In what follows, 18 crystals that contain sodium are compared by their effective hole mass and minimum direct gap, all calculated with mBJ in VASP. Before these calculations, the structures were relaxed with another method, PBEsol.

| crystal | structure | hole mass (mₑ) | minimum direct gap (eV) |
|---|---|---|---|
| Na3Ca2Cl7 | I4/mmm | 6.9 | 6.521 |
| Na2NbBiO6 | R-3 | 4.3 | 2.140 |
| NaReO4 | I4_1/amd | 4.0 | 4.924 |
| NaCoO2 | R-3m | 4.0 | 4.125 |
| NaLiTa2O6 | R3 | 3.4 | 4.770 |
| NaLiNb2O6 | R3 | 3.3 | 3.904 |
| Na2WSnO6 | R-3 | 3.2 | 3.917 |
| Na2CuAuO4 | Amm2 | 2.7 | 2.054 |
| Na2PtS2 | Immm | 1.5 | 2.374 |
| NaGaH4 | P4_2/nmc | 1.3 | 6.111 |
| Na2Zn2SeC | P4mm | 1.2 | 1.755 |
| Na2CdSe2 | Ibam | 0.8 | 2.897 |
| NaLiAs2Se4 | Cm | 0.7 | 0.739 |
| NaTi2BiO6 | P4mm | 0.6 | 3.539 |
| K3Na3Au6As4 | Cm | 0.3 | 0.978 |
| NaBiTeSe | P3m1 | 0.2 | 1.131 |
| NaSbTeSe | P3m1 | 0.1 | 0.593 |
| NaLiBi2Se4 | P4mm | 0.1 | 0.520 |

- Crystals with a larger minimum direct gap mostly have a larger effective hole mass as well.
- Against this tendency, NaGaH4 has a larger minimum direct gap than Na2NbBiO6 (6.111 eV against 2.140 eV) but a smaller effective hole mass (1.3 mₑ against 4.3 mₑ).
- The 6 crystals that contain selenium have a mean minimum direct gap of 1.272 eV, the others one of 3.780 eV.
- With 6.521 eV, Na3Ca2Cl7 has the largest minimum direct gap in the table, and NaLiBi2Se4 has the smallest, at 0.520 eV.

It should be kept in mind that calculations like these say nothing about whether each crystal can be made, and some are known only on paper.